Computed densities of states near the Fermi level for crystals that contain lead

For 10 crystals that contain lead, we calculate the densities of states near the Fermi level with r2SCAN, running the calculations in VASP, and collect the results in the table below. Before these calculations, PBEsol relaxes the crystal structures. The formula alone fixes the mean atomic mass, so this column is not a computed result.

| crystal | structure | mean atomic mass (u) | DOS within 0.2 eV of the Fermi level (states/eV per atom) |
|---|---|---|---|
| SiGe2Pb | Pmm2 | 95 | 0.0 |
| SrCuPbO3 | Imm2 | 68 | 0.1 |
| Si3Pb | P-3m1 | 73 | 0.1 |
| BaPb | Cmcm | 172 | 0.3 |
| GeSn2Pb4C | Pm | 144 | 0.4 |
| SnPb3 | P6_3/mmc | 185 | 0.5 |
| PtPb4 | P4/nbm | 205 | 0.5 |
| NbPb2SbTe6 | P-3m1 | 139 | 0.5 |
| SrSc2PbO6 | P4/mmm | 48 | 1.0 |
| SrHfPb2O6 | Fm-3m | 78 | 1.3 |

- The highest density of states near the Fermi level belongs to SrHfPb2O6 (1.3 states/eV per atom) and the lowest to SiGe2Pb (0.0 states/eV per atom).
- Knowing the mean atomic mass of a crystal here tells us little about its density of states near the Fermi level.
- The 3 crystals that contain oxygen have a mean density of states near the Fermi level of 0.8 states/eV per atom, while the others average 0.3 states/eV per atom.

Some of these crystals exist only on paper, and calculations of this kind do not reveal which of them can be made.